Surface energy, band gap and mean nearest-neighbour distance for a set of films with (010) faces that contain antimony

Calculations with LDA, performed in VASP 6.6.1, yield the surface energy, band gap and mean nearest-neighbour distance of the 9 films with (010) faces that contain antimony listed below.

```
crystal          crystal structure    film  surface energy (J/m²)  band gap (eV)  mean nearest-neighbour distance (Å)
Li2TaSbN4(010)                C2/m   4.6 Å                   2.36           0.00                                2.022
IrSbS(010)                  Pmn2_1   9.8 Å                   2.06           0.00                                2.389
Al3GaSbAs3(010)                 Cm   8.1 Å                   0.79           0.87                                2.448
ZnCdSb3I(010)                   Cc  10.0 Å                   0.64           0.31                                2.700
AlIn2Sb2As(010)               Imm2  19.8 Å                   0.54           0.35                                2.602
Sb4Te3S3(010)                 C2/m   6.1 Å                   0.54           0.00                                2.601
InSb(010)                     Pmmn  14.6 Å                   0.49           0.00                                2.971
CdSb(010)                     Pbca   8.2 Å                   0.47           0.57                                2.758
LiSbSe2(010)                    Cm   8.4 Å                   0.33           0.16                                2.569
```

A higher surface energy goes, as a rule, with a smaller mean nearest-neighbour distance. A counterexample is provided by ZnCdSb3I(010) and LiSbSe2(010). The surface energy is 0.64 J/m² for ZnCdSb3I(010) and 0.33 J/m² for LiSbSe2(010), so that of ZnCdSb3I(010) is higher. The mean nearest-neighbour distance is 2.700 Å for ZnCdSb3I(010) and 2.569 Å for LiSbSe2(010), so that of ZnCdSb3I(010) is larger. The surface energy ranges from 0.33 J/m² for LiSbSe2(010) to 2.36 J/m² for Li2TaSbN4(010).